### Films with (11-20) faces: band gap and ionisation energy

This section collects band gap and ionisation energy for 17 films with (11-20) faces. The values are results of RPBE calculations carried out with SIESTA 5.4.2. These calculations start from structures that had previously been relaxed with PBE.

```
crystal             crystal structure             film  band gap (eV)  ionisation energy (eV)
BN(11-20)                    wurtzite           12.8 Å           4.12                   6.673
ZnS(11-20)                     P6_3mc            7.7 Å           3.06                   6.198
Mg2ZnCdS4(11-20)                 P3m1            8.1 Å           2.88                   6.061
LaGaO3(11-20)                    R-3c            8.4 Å           2.68                   5.806
Mg2Cd2TeSe3(11-20)               P3m1            6.6 Å           2.30                   5.723
AlB2P3(11-20)                    P3m1            3.4 Å           1.53                   5.402
Mg2ZnHgTe4(11-20)                 R3m            9.1 Å           1.88                   5.366
MgZn4Te5(11-20)                   R3m            6.6 Å           2.01                   5.253
AlAs(11-20)                  wurtzite           12.1 Å           1.67                   5.226
ZnSiN2(11-20)                    P3m1            6.2 Å           1.39                   5.130
SiGe(11-20)                      P3m1  4.0 Å, H-capped           2.29                   4.977
GaAs(11-20)                  wurtzite           12.2 Å           1.21                   4.835
CdPbTe2(11-20)                   R-3m            4.5 Å           1.17                   4.744
In5As2P2N(11-20)                  R3m            6.2 Å           0.65                   4.689
In2SbAs(11-20)                    R3m            6.8 Å           0.48                   4.569
TiSiC2(11-20)                  P6_3mc            8.0 Å           0.92                   3.902
Ba3SbN(11-20)                P6_3/mmc           15.2 Å           0.81                   1.270
```

The band gap and the ionisation energy tend to rise together: a larger band gap usually comes with a higher ionisation energy. Not every pair follows the rule. For SiGe(11-20) the band gap is 2.29 eV and for AlB2P3(11-20) it is 1.53 eV, yet the ionisation energy of SiGe(11-20) (4.977 eV) is lower than that of AlB2P3(11-20) (5.402 eV). The 4 crystals that contain arsenic have a mean band gap of 1.00 eV, the others one of 2.08 eV.